Density of states near the Fermi level and Fermi velocity of crystals that contain titanium

The values of density of states near the Fermi level and Fermi velocity shown here for 8 crystals that contain titanium were obtained from calculations with PBEsol, run in PySCF. The mean atomic mass depends only on the formula of a crystal and is therefore not part of the calculated results.

```
crystal           DOS within 0.2 eV of the Fermi level (states/eV per atom)  mean atomic mass (u)  mean Fermi velocity (×10⁵ m/s)
TiO (rock salt)                                                        0.60                 31.93                            6.00
TiCrN2 (P4/mmm)                                                        0.35                 31.97                            5.43
TiAl2Cu (P-6m2)                                                        0.44                 41.34                            4.02
TiAl2Rh (P-6m2)                                                        0.79                 51.19                            3.41
TiAl2Ag (P-6m2)                                                        0.46                 52.43                            4.00
TiNi (CsCl type)                                                       1.35                 53.28                            3.50
HfTiGe2 (Amm2)                                                         0.47                 92.90                            3.95
TiAu (CsCl type)                                                       1.32                122.42                            2.81
```

As a rule, though not without exceptions, the Fermi velocity is lower for crystals whose density of states near the Fermi level is higher. The comparison of TiO with TiAl2Cu runs against the tendency: the density of states near the Fermi level of TiO is higher (0.60 states/eV per atom against 0.44 states/eV per atom), whereas its Fermi velocity is higher (6.00 ×10⁵ m/s against 4.02 ×10⁵ m/s).